The table holds the maximum gap near the Fermi level, distance to the site's neighbours and change in volume per atom of 9 point defects in crystals that contain aluminium. All values are my own calculations with PBE, run in the unnamed plane-wave code.

| crystal | crystal structure | defect | max. gap near the Fermi level (eV) | mean distance to neighbours (Å) | change in volume (%) |
|---|---|---|---|---|---|
| Al2InN3 | P3m1 | 11.1% Sn | 1.08 | 2.079 | 0.29 |
| Al4SbAsP2 | Pm | 8.33% Si | 0.59 | 2.440 | 0.29 |
| Zn2Al3InO8 | Cm | Cu-doped, cell of 28 atoms | 1.17 | 1.984 | −0.14 |
| Al2GaP3 | Cm | 12.5% Zn | 1.61 | 2.381 | −0.13 |
| AlGa4InN6 | Cm | O-doped, cell of 36 atoms | 1.31 | 2.056 | 0.94 |
| AlGa5N6 | P3m1 | Cd-doped, cell of 48 atoms | 1.57 | 2.166 | 1.45 |
| AlBAs2 | P-4m2 | 25% Si | 0.52 | 2.403 | 5.67 |
| ZnAl2Se4 | I-4 | 25% Ge | 0.76 | 2.569 | 2.65 |
| AlFe2BiO6 | R3 | Ti-doped, cell of 40 atoms | 0.52 | 2.048 | −2.31 |

The change in volume per atom ranges from −2.31 % for Ti-doped AlFe2BiO6 to 5.67 % for AlBAs2 with 25% Si. As a rule, a larger distance to the site's neighbours goes with a larger change in volume per atom in this table. An exception I find is Al2GaP3 with 12.5% Zn, whose distance to the site's neighbours (2.381 Å) is larger than that of O-doped AlGa4InN6 (2.056 Å) while its change in volume per atom (−0.13 %) is smaller than that of O-doped AlGa4InN6 (0.94 %).